## Computed lattice parameter c, band gap, volume per atom and formation energy: crystals of space group I-42d that contain selenium

The table lists lattice parameter c, band gap, volume per atom and formation energy for 6 crystals of space group I-42d that contain selenium, calculated with LDA in SIESTA.

| crystal | c (Å) | band gap (eV) | volume per atom (Å³) | formation energy (eV/atom) |
|---|---|---|---|---|
| NaAlSe2 | 9.05 | 2.6 | 24.72 | -1.078 |
| LiAlSe2 | 10.72 | 3.0 | 22.28 | -1.123 |
| AlAgSe2 | 10.88 | 1.3 | 23.57 | -0.547 |
| TlCuSe2 | 11.79 | 0.0 | 25.07 | -0.137 |
| ScCuSe2 | 11.80 | 1.1 | 23.19 | -0.914 |
| InAgSe2 | 11.84 | 0.0 | 27.02 | -0.329 |

The volume per atom is largest for InAgSe2, at 27.02 Å³, and smallest for LiAlSe2, at 22.28 Å³. Crystals with a higher formation energy mostly have a larger volume per atom as well. Compare AlAgSe2 and NaAlSe2: the formation energy is higher for AlAgSe2 (-0.547 eV/atom, against -1.078 eV/atom), but the volume per atom is smaller (23.57 Å³, against 24.72 Å³). 3 crystals here contain aluminium. Their volume per atom averages 23.52 Å³, against 25.09 Å³ for the others. Band gaps calculated with LDA usually fall below measured values.